**Maximum gap near the Fermi level, distance to the site's neighbours and change in volume per atom of cadmium-doped crystals that contain antimony, calculated values**

Calculated maximum gap near the Fermi level, distance to the site's neighbours and change in volume per atom of 8 cadmium-doped crystals that contain antimony are collected in the table. All values were obtained with r2SCAN in VASP 6.6.1.

| crystal | crystal structure | defect | max. gap near the Fermi level (eV) | mean distance to neighbours (Å) | change in volume (%) |
|---|---|---|---|---|---|
| Ga6SbAs5 | P31m | Cd-doped, cell of 36 atoms | 0.56 | 2.6025 | 1.034 |
| AlGa2SbAs2 | P3m1 | Cd-doped, cell of 24 atoms | 0.27 | 2.6412 | 1.256 |
| AlGaSbAs | Pmm2 | Cd-doped, cell of 32 atoms | 0.43 | 2.6938 | 0.997 |
| Al4Sb3As | Amm2 | Cd-doped, cell of 32 atoms | 0.50 | 2.7511 | 0.749 |
| AlGa3Sb4 | P-43m | Cd-doped, cell of 32 atoms | 0.60 | 2.7677 | 0.935 |
| Al2GaInSb4 | Cm | Cd-doped, cell of 32 atoms | 0.74 | 2.7821 | −0.308 |
| InAlSb2 | R3m | Cd-doped, cell of 28 atoms | 0.78 | 2.8141 | 0.822 |
| AlSb | Pa-3 | Cd-doped, cell of 32 atoms | 0.23 | 2.8281 | 0.471 |

Values of the change in volume per atom lie between −0.308 %, for Cd-doped Al2GaInSb4, and 1.256 %, for Cd-doped AlGa2SbAs2. Where the change in volume per atom is larger, the distance to the site's neighbours is usually smaller. The trend does not hold for Cd-doped AlGa2SbAs2 and Cd-doped Ga6SbAs5. Although the change in volume per atom of Cd-doped AlGa2SbAs2 is larger (1.256 % compared with 1.034 %), its distance to the site's neighbours is larger, at 2.6412 Å against 2.6025 Å.